# Table of minimum direct gap, Poisson's ratio and mean nearest-neighbour distance for a set of crystals of space group P-6m2

For this screening we calculated the minimum direct gap, Poisson's ratio and mean nearest-neighbour distance of 8 crystals of space group P-6m2 using r2SCAN as implemented in VASP, and the results are collected in the table. The mean atomic mass in the table is not a calculated result but follows directly from each formula.

| crystal | minimum direct gap (eV) | Poisson's ratio | mean atomic mass (u) | mean nearest-neighbour distance (Å) |
|---|---|---|---|---|
| KHfPBr2 | 1.194 | 0.40 | 81.7 | 2.73 |
| SiSn | 0.394 | 0.23 | 73.4 | 2.49 |
| CuAgBi2O4 | 1.576 | 0.41 | 81.7 | 2.05 |
| Y2CuAgO4 | 2.718 | 0.37 | 51.7 | 2.02 |
| Sc2CuAgO4 | 2.576 | 0.36 | 40.7 | 1.99 |
| Ga2CuAgO4 | 1.483 | 0.35 | 46.9 | 1.96 |
| Al2CuAgO4 | 2.311 | 0.33 | 36.2 | 1.92 |
| SiC | 3.202 | 0.17 | 20.0 | 1.77 |

Crystals with a higher Poisson's ratio mostly have a higher mean atomic mass as well, though the trend is not strict. An exception to this trend shows up with Sc2CuAgO4 and SiSn. Although Sc2CuAgO4 has the higher Poisson's ratio of the two (0.36 against 0.23), its mean atomic mass is lower, at 40.7 u against 73.4 u.